### Results for nitrogen-doped crystals, distance to the site's neighbours, change in volume per atom and substitution energy

Below are 9 nitrogen-doped crystals with their distance to the site's neighbours, change in volume per atom and substitution energy. The values were calculated with PET-OMat-S, using UPET.

```
crystal,crystal structure,defect,mean distance to neighbours (Å),change in volume (%),substitution energy (eV)
In4AsP3,Pm,"N-doped, cell of 32 atoms",2.264,-2.9,1.224
Zn2CdS3,R3,"N-doped, cell of 24 atoms",2.042,-3.1,3.009
TaCrMoC3,P3m1,"N-doped, +1% biaxial strain in the (0001) plane, cell of 24 atoms",2.247,1.3,-1.080
LaC2,I4/mmm,"N-doped, cell of 24 atoms",1.279,-0.9,-1.520
PtS,P4_2/mmc,"N-doped, cell of 32 atoms",2.140,-2.5,2.816
Li2MgSi,P-43m,"N-doped, cell of 32 atoms",3.053,-1.6,0.975
SiC,R3m,"N-doped, cell of 40 atoms",1.922,-0.7,-1.098
MoSiC2,P6_3mc,"N-doped, cell of 32 atoms",2.008,-0.4,-1.571
In4SbP3,P-43m,"N-doped, cell of 32 atoms",2.275,-2.9,1.414
```

As a tendency, a larger change in volume per atom goes with a lower substitution energy. An exception is N-doped TaCrMoC3: its change in volume per atom is larger than that of N-doped LaC2 (1.3 % against −0.9 %), yet its substitution energy is higher (−1.080 eV against −1.520 eV). Defect energies are for neutral defects, with atoms exchanged with the pure elements.